This table holds calculated Fermi velocity, net spin moment per atom and density of states near the Fermi level for 7 crystals of space group P3m1, obtained with r2SCAN in VASP 6.6.1. The structures had been relaxed beforehand with PBEsol. The mean atomic mass followed directly from the chemical formula.

```
crystal,mean Fermi velocity (×10⁵ m/s),net moment per atom (μB),mean atomic mass (u),DOS within 0.2 eV of the Fermi level (states/eV per atom)
Mn2PI,1.9,2.20,66.94,0.872
Mn2PBr,3.0,1.91,55.19,0.441
Mn2PCl,2.9,1.75,44.08,0.411
FeCoCu,2.7,1.45,59.44,0.998
VMnSbAs,3.2,1.12,75.64,0.561
TaCrN2,4.3,0.35,65.24,0.377
NiCuPt,4.0,0.30,105.77,0.820
```

On the whole, the net spin moment per atom fell as the Fermi velocity rose, though not in every case. One exception was Mn2PBr: its Fermi velocity was higher than that of FeCoCu (3.0 ×10⁵ m/s against 2.7 ×10⁵ m/s), yet its net spin moment per atom was larger (1.91 μB against 1.45 μB). At the top of the range in net spin moment per atom stood Mn2PI with 2.20 μB, and at the bottom NiCuPt with 0.30 μB. The net spin moment per atom increased steadily along Mn2PCl 1.75 μB, Mn2PBr 1.91 μB, Mn2PI 2.20 μB, where only one element changed down its group.